**Computed formation energy, minimum direct gap and volume per atom for crystals of space group Pmn2_1**

This table brings together 6 crystals of space group Pmn2_1 and reports their formation energy, minimum direct gap and volume per atom, which we compute with PBE+D3(BJ) in CP2K. Unlike the other columns, the mean atomic mass needs no calculation, since the formula fixes it.

| crystal | formation energy (eV/atom) | mean atomic mass (u) | minimum direct gap (eV) | volume per atom (Å³) |
|---|---|---|---|---|
| Al2AsP | -0.53 | 40 | 1.450 | 21.51 |
| BaCaH4 | -0.57 | 30 | 3.180 | 14.94 |
| SrCaH4 | -0.63 | 22 | 3.889 | 13.03 |
| Zn2SeS | -0.75 | 60 | 1.530 | 21.09 |
| Al2PN | -0.81 | 25 | 0.299 | 14.51 |
| AlHO2 | -2.35 | 15 | 5.982 | 7.07 |

The volume per atom ranges from 7.07 Å³ for AlHO2 to 21.51 Å³ for Al2AsP. On the whole, the mean atomic mass grows with the volume per atom: where the volume per atom is larger, the mean atomic mass is mostly higher too. One exception involves Al2AsP and Zn2SeS. Although Al2AsP has the larger volume per atom, with 21.51 Å³ against 21.09 Å³, its mean atomic mass of 40 u is lower than that of Zn2SeS, 60 u. For Al2AsP the volume per atom is 21.51 Å³ and for Zn2SeS it is 21.09 Å³, almost the same, but the mean atomic mass reaches 40 u and 60 u respectively. Averaged over the 3 crystals that contain hydrogen, the volume per atom comes to 11.68 Å³, compared with 19.04 Å³ for the rest.